# Crystals of three elements: calculated band gap and effective electron mass

Table 1 gives calculated values of band gap and effective electron mass for 7 crystals of three elements. The calculations used PBE and were run in FLEUR. The mean atomic mass is included for reference. It is obtained from the formula rather than computed.

```
crystal	structure	band gap (eV)	mean atomic mass (u)	electron mass (mₑ)
Sc4InN5	R-3m	0.501	36.47	0.388
InBN2	P-4m2	0.693	38.41	0.143
SnSiO3	cubic perovskite	0.831	38.96	0.303
Zn3PbTe4	P3m1	0.793	114.22	0.540
CdRh2O4	spinel	0.766	54.60	0.530
Rb2PtS2	Immm	1.183	86.03	0.723
Cs3ClO	P6_3/mmc	1.778	90.04	0.397
```

Where the mean atomic mass is higher, the band gap is usually larger as well. Zn3PbTe4 runs against this tendency when compared with Rb2PtS2. Its mean atomic mass is higher, with 114.22 u as opposed to 86.03 u. Its band gap, however, is smaller, with 0.793 eV as opposed to 1.183 eV. The band gap ranges from 0.501 eV for Sc4InN5 to 1.778 eV for Cs3ClO.